I calculated the volume per atom, formation energy and density for 16 crystals of space group R3m with PBEsol, using Quantum ESPRESSO, and list the results below. I did not calculate the mean atomic mass. It follows from the chemical formula.

| crystal | volume per atom (Å³) | mean atomic mass (u) | formation energy (eV/atom) | density (g/cm³) |
|---|---|---|---|---|
| B2PN | 8.704 | 16.65 | -0.35 | 3.2 |
| Ga7Sb3As4 | 25.196 | 82.36 | -0.20 | 5.4 |
| ZnHg4Te5 | 33.364 | 150.57 | -0.16 | 7.5 |
| B12SbP | 9.447 | 20.18 | -0.11 | 3.5 |
| CoPdRu2Si8 | 14.378 | 49.35 | -0.38 | 5.7 |
| AlAgSe2 | 24.691 | 73.20 | -0.42 | 4.9 |
| Zn4HgS5 | 20.300 | 62.24 | -0.67 | 5.1 |
| AlGa2In2Sb5 | 31.103 | 100.49 | -0.08 | 5.4 |
| GaBSb2 | 22.919 | 81.01 | 0.29 | 5.9 |
| AlAgO2 | 12.343 | 41.71 | -1.57 | 5.6 |
| Ga2In5As6P | 26.229 | 85.29 | -0.21 | 5.4 |
| MgCd3SeS3 | 25.042 | 67.09 | -0.79 | 4.4 |
| ScGa2InN4 | 10.621 | 44.41 | -0.53 | 6.9 |
| In4Sb2PN | 26.846 | 93.47 | 0.14 | 5.8 |
| ZrTiCN | 10.949 | 41.28 | -1.43 | 6.3 |
| BaSrPI | 35.946 | 95.71 | -1.53 | 4.4 |

On the whole, the mean atomic mass rises with the volume per atom, though not for every pair. MgCd3SeS3 goes against this. Its volume per atom is larger than that of GaBSb2 (25.042 Å³ against 22.919 Å³), yet its mean atomic mass is lower (67.09 u against 81.01 u). Among the 3 entries that contain boron, the volume per atom averages 13.690 Å³. The remaining crystals average 22.847 Å³.